Table of density of states near the Fermi level and lattice parameter a for crystals of the NiAs type

Listed here are 7 crystals of the NiAs type and their density of states near the Fermi level and lattice parameter a, each value calculated by VASP with PBE+rVV10L.

| crystal | DOS within 0.2 eV of the Fermi level (states/eV per atom) | a (Å) |
|---|---|---|
| AuSn | 0.33 | 4.38 |
| AgAu | 0.28 | 4.20 |
| PdSb | 0.45 | 4.12 |
| InSe | 0.35 | 4.03 |
| ZrN | 0.27 | 3.19 |
| NbN | 0.21 | 2.99 |
| TaN | 0.17 | 2.96 |

Of all entries, AuSn has the largest lattice parameter a, 4.38 Å, and TaN the smallest lattice parameter a, 2.96 Å. Crystals with a higher density of states near the Fermi level mostly have a larger lattice parameter a, with some exceptions. Compare PdSb and AuSn. PdSb has a higher density of states near the Fermi level (0.45 states/eV per atom vs 0.33 states/eV per atom), but its lattice parameter a is smaller: 4.12 Å vs 4.38 Å. InSe is another exception: its density of states near the Fermi level is higher than that of AgAu (0.35 states/eV per atom against 0.28 states/eV per atom), yet its lattice parameter a is smaller (4.03 Å against 4.20 Å). For the 3 crystals that contain nitrogen, mean lattice parameter a is 3.05 Å. For all others it is 4.18 Å.